### A table of sheets that contain selenium with their mean nearest-neighbour distance and effective hole mass

We calculated the mean nearest-neighbour distance and effective hole mass for 6 sheets that contain selenium with rSCAN in VASP 6.6.1. The results are given in the table.

\begin{tabular}{lrr}
\hline
crystal & mean nearest-neighbour distance (Å) & hole mass (mₑ) \\
\hline
BiSbTe2Se & 3.0226 & 0.31 \\
InBiTe2Se & 2.9636 & 0.26 \\
BiSb3Te3Se3 & 2.8945 & 0.49 \\
Sc3BiTe3Se3 & 2.7519 & 0.41 \\
BiAs3Te3Se3 & 2.6770 & 0.37 \\
ZrSeS & 2.6086 & 0.23 \\
\hline
\end{tabular}

The mean nearest-neighbour distance was largest for BiSbTe2Se and smallest for ZrSeS, with values of 3.0226 Å and 2.6086 Å. The mean nearest-neighbour distance did not follow the effective hole mass in any clear way here.